**Crystals that contain lead: volume per atom, Poisson's ratio and longitudinal speed of sound**

Below are 8 crystals that contain lead with their volume per atom, Poisson's ratio and longitudinal speed of sound, calculated with SevenNet-0 using SevenNet.

| crystal | volume per atom (Å³) | Poisson's ratio | longitudinal speed of sound (km/s) |
|---|---|---|---|
| Sn4Pb2Te3Se3 (P2/m) | 31.057 | 0.30 | 3.0 |
| HfSiGePbO8 (P-1) | 11.109 | 0.30 | 6.4 |
| ZrNbPb2O6 (P4/mmm) | 14.437 | 0.34 | 5.5 |
| Cs2CdPbBr3Cl3 (Pmmm) | 36.717 | 0.34 | 2.9 |
| SiSnPb2O6 (R-3) | 12.023 | 0.35 | 5.3 |
| La4Sn3PbO4 (I4mm) | 23.990 | 0.37 | 3.3 |
| WPb2TeO8 (I-4) | 15.803 | 0.37 | 3.5 |
| ZnCu2PbS4 (I-42m) | 21.240 | 0.39 | 4.0 |

The volume per atom is largest for Cs2CdPbBr3Cl3 (36.717 Å³) and smallest for HfSiGePbO8 (11.109 Å³). The volume per atom mostly goes down as the longitudinal speed of sound goes up.

The tendency does not hold for ZrNbPb2O6 and SiSnPb2O6. With 5.5 km/s, ZrNbPb2O6 has a higher longitudinal speed of sound than SiSnPb2O6 (5.3 km/s), while its volume per atom, 14.437 Å³, is larger than that of SiSnPb2O6 (12.023 Å³). In the table, 5 crystals contain oxygen. Their mean volume per atom is 15.472 Å³, compared with 29.671 Å³ for the rest.